The table lists the ionisation energy, electron affinity and minimum direct gap of 13 sheets that contain selenium, calculated with PBE+D4 in VASP 6.6.1. Crystal structures were relaxed beforehand with PBE+D3(BJ).

| crystal | form | ionisation energy (eV) | electron affinity (eV) | minimum direct gap (eV) |
|---|---|---|---|---|
| Bi4Te3Se3 | 2 layers | 5.24 | 4.7 | 0.57 |
| Bi2Sb2Te3Se3 | 2 layers | 4.99 | 4.6 | 0.40 |
| In3Se2S | 2 layers | 5.77 | 4.6 | 1.25 |
| Bi2Te2Se | 2 layers | 5.06 | 4.6 | 0.56 |
| In2SeS | 2 layers | 5.75 | 4.5 | 1.29 |
| BiSbSe2I2 | 2 layers | 5.69 | 4.3 | 1.40 |
| BiSb3Te4Se2 | single layer | 4.99 | 4.3 | 1.00 |
| Sb2Se3 | 2 layers | 4.95 | 4.2 | 0.88 |
| Ga2TeSe | 4 layers | 4.71 | 4.1 | 0.68 |
| As2Se3 | 2 layers | 5.07 | 4.0 | 1.29 |
| Ga2SeS | 2 layers | 5.69 | 3.9 | 1.79 |
| GaSe | single layer | 5.85 | 3.8 | 2.13 |
| P2Se3 | 2 layers | 5.28 | 3.7 | 1.75 |

The ionisation energy is highest for GaSe and lowest for Ga2TeSe, at 5.85 eV and 4.71 eV respectively. Crystals with a larger minimum direct gap tend to have a higher ionisation energy. Counter to this, P2Se3 combines a larger minimum direct gap than In3Se2S (1.75 eV against 1.25 eV) with a lower ionisation energy (5.28 eV against 5.77 eV). BiSb3Te4Se2 and Bi4Te3Se3 also depart from the tendency. BiSb3Te4Se2 has the larger minimum direct gap (1.00 eV against 0.57 eV), but its ionisation energy, 4.99 eV, is lower than that of Bi4Te3Se3, 5.24 eV.